Here you will find calculated values of the electron affinity, minimum direct gap and ionisation energy for 13 films that contain selenium. The calculations were done with PBE in GPAW.

```
crystal           crystal structure                    film  electron affinity (eV)  minimum direct gap (eV)  ionisation energy (eV)
Sb4Te5Se(010)                    Cm                   6.3 Å                   4.213                    0.525                     4.7
Ge2Sn2Te3Se(010)                 Cm                   8.6 Å                   3.992                    0.745                     4.6
SnPb3Te3Se(110)              P4/mmm                   6.4 Å                   3.417                    0.906                     4.3
HgCdSe2(11-20)                 P3m1                   8.8 Å                   4.538                    1.108                     5.6
CdSe(110)               zinc blende                   8.8 Å                   4.395                    1.335                     5.7
BiSeI(010)                     Pnma                   6.3 Å                   4.077                    1.451                     5.5
Cd4Se3S(010)                     Cm                   8.7 Å                   4.318                    1.575                     5.9
Pb3TeSeS(11-20)                P3m1                   4.4 Å                   3.314                    1.588                     4.8
Zn3Se2S(110)                      –  12 Å, S at the surface                   4.146                    1.599                     5.7
Sb4Te3Se3(010)                 C2/m                   4.1 Å                   3.498                    1.629                     5.0
Zn2CdSe3(010)                  Imm2                   6.2 Å                   4.067                    1.685                     5.8
BiSeCl(001)                    Pnma                  15.6 Å                   4.400                    1.702                     6.0
ZnHgSe2(11-20)                 P3m1                   4.2 Å                   3.878                    1.959                     5.8
```

In most cases, a crystal whose ionisation energy is higher also has a minimum direct gap that is larger, although there are exceptions. CdSe(110) and Sb4Te3Se3(010) go against this tendency. The ionisation energy of CdSe(110) (5.7 eV) is higher than that of Sb4Te3Se3(010) (5.0 eV), yet its minimum direct gap (1.335 eV) is smaller than the minimum direct gap of Sb4Te3Se3(010) (1.629 eV). Another case is HgCdSe2(11-20), whose ionisation energy of 5.6 eV is higher than the 4.8 eV of Pb3TeSeS(11-20), while its minimum direct gap, 1.108 eV, is smaller than the 1.588 eV of Pb3TeSeS(11-20). Among the crystals, 5 contain tellurium. Their mean ionisation energy is 4.7 eV, compared with 5.8 eV for the others. BiSeCl(001) has the highest ionisation energy in this set, 6.0 eV, while SnPb3Te3Se(110) has the lowest, 4.3 eV.